Each row of the table corresponds to one of 15 crystals of space group Cm that contain phosphorus and gives its bulk modulus and density. The values were calculated with PET-OMat-S using UPET.

| crystal | bulk modulus (GPa) | density (g/cm³) |
|---|---|---|
| Au4As5P | 63.7 | 8.75 |
| WMoAs2P2 | 156.2 | 8.52 |
| TaNb2P3 | 191.4 | 7.91 |
| In5As3P2 | 51.9 | 5.05 |
| AlIn4SbAs5P | 45.3 | 4.87 |
| Al3In3P2N4 | 107.8 | 4.72 |
| Al3In3Sb4AsP | 45.4 | 4.66 |
| In5BP6 | 66.6 | 4.58 |
| Ga5InAs2P4 | 65.6 | 4.50 |
| AlGa4InP6 | 72.4 | 3.86 |
| Al3Ga2InAs2P4 | 69.9 | 3.72 |
| Cs4Sb3P3 | 8.6 | 3.62 |
| GaB4P5 | 128.3 | 3.36 |
| Al5In3P8 | 72.7 | 3.32 |
| Al7InP4N4 | 114.0 | 3.21 |

In this table, the density and the bulk modulus show no clear relation to each other. The mean density is 4.25 g/cm³ among the 10 crystals that contain indium and 6.43 g/cm³ among the rest. The density is highest for Au4As5P, with 8.75 g/cm³, and lowest for Al7InP4N4, with 3.21 g/cm³.

The calculations say nothing about whether each of these crystals can be made, and a number of them exist only on paper.